## Crystals that contain zinc: calculated elastic constant C11, volume per atom and Poisson's ratio

Here we gather the calculated elastic constant C11, volume per atom and Poisson's ratio of 14 crystals that contain zinc. Every value was obtained with CHGNet 0.3.0 using the chgnet package.

```
crystal       structure  C11 (GPa)  volume per atom (Å³)  Poisson's ratio
Mg3ZnO4           Pm-3m        212                 9.776           0.2740
ZnO           rock salt        186                10.153           0.3772
ZnCdCo4O8         F-43m        149                10.441           0.3952
Y2ZnNiO6            R-3        236                11.091           0.3692
ZnCu          CsCl type        103                12.951           0.4272
LiZnP      half-Heusler         72                15.696           0.3897
HfZn2       cubic Laves        107                16.599           0.3950
ZnS           rock salt        157                16.725           0.3450
LiZnAs     half-Heusler         62                17.801           0.4324
ZnS         zinc blende         71                20.211           0.3717
ZnGeP2            I-42d         74                20.520           0.4259
LuZn          CsCl type         76                21.472           0.4036
ZnCd3S4           P-43m         63                24.669           0.4041
ZnCd3Te4          P-43m         38                34.548           0.4577
```

The Poisson's ratio ranges from 0.2740 for Mg3ZnO4 up to 0.4577 for ZnCd3Te4, so these two crystals mark the lowest and the highest Poisson's ratio in the table. As a tendency, the crystals whose Poisson's ratio is higher show a lower elastic constant C11, even if a few do not fit. A counterexample is provided by ZnCdCo4O8, whose Poisson's ratio of 0.3952 is higher than the 0.3717 of ZnS (zinc blende), while its elastic constant C11 (149 GPa) is nevertheless higher than the 71 GPa of ZnS (zinc blende). Although Y2ZnNiO6 and ZnS (zinc blende) hardly differ in Poisson's ratio (0.3692 and 0.3717), they are clearly apart in elastic constant C11, the values being 236 GPa for Y2ZnNiO6 and 71 GPa for ZnS (zinc blende). The 4 crystals that contain oxygen have a mean Poisson's ratio of 0.3539, compared with 0.4052 for the remaining ones.